**Band gap, mean nearest-neighbour distance and ionisation energy of sheets that contain boron**

Calculated data: band gap, mean nearest-neighbour distance and ionisation energy of 6 sheets that contain boron. Method: r2SCAN. Program: VASP 6.6.1.

| crystal | band gap (eV) | mean nearest-neighbour distance (Å) | ionisation energy (eV) |
|---|---|---|---|
| AlB3N4 | 4.638 | 1.4944 | 5.81 |
| AlBP2 | 1.915 | 1.9632 | 5.44 |
| B2AsN | 1.548 | 1.5940 | 5.40 |
| B3P2N | 1.179 | 1.5922 | 4.52 |
| BAs | 0.983 | 1.9450 | 5.09 |
| AlBSb2 | 0.909 | 2.2621 | 5.00 |

A larger band gap mostly goes with a higher ionisation energy in this table. An example that breaks the trend is B3P2N, whose band gap of 1.179 eV is larger than the 0.983 eV of BAs, but whose ionisation energy of 4.52 eV is lower than the 5.09 eV of BAs. The mean ionisation energy is 5.42 eV over the 3 crystals that contain aluminium. Over the others it is 5.00 eV.